# Table of maximum atomic spin moment and volume per atom for crystals of space group Fm-3m

Here we report calculated maximum atomic spin moment and volume per atom for 20 crystals of space group Fm-3m. All values come from r2SCAN calculations run in the unnamed code.

| crystal | max. spin moment of an atom (μB) | volume per atom (Å³) |
|---|---|---|
| Sr2MgReO6 | 0.467 | 12.251 |
| Ni7Cu | 0.806 | 10.606 |
| Na3CeF6 | 0.914 | 17.520 |
| Ba2ZrRuO6 | 1.139 | 13.760 |
| K2HfRuO6 | 1.169 | 12.686 |
| Sr2TiRuO6 | 1.252 | 12.006 |
| Rb2OsBr6 | 1.256 | 32.117 |
| Cs2OsBr6 | 1.261 | 34.679 |
| Ba2GaOsO6 | 1.355 | 12.808 |
| Ba2NiMoO6 | 1.677 | 13.045 |
| Ba2ScRuO6 | 1.742 | 13.491 |
| HfVF6 | 2.416 | 16.754 |
| MgMnF6 | 2.536 | 13.443 |
| MnZn6O8 | 2.562 | 10.166 |
| MnPt6O8 | 2.791 | 12.236 |
| Sr2TiFeO6 | 3.264 | 11.607 |
| MnHg2ReO6 | 3.631 | 12.141 |
| Ba2TaFeO6 | 4.092 | 13.366 |
| MnFePd6 | 4.159 | 14.591 |
| K6MnCl8 | 4.502 | 31.797 |

The maximum atomic spin moment and the volume per atom do not appear to be related in any systematic way here.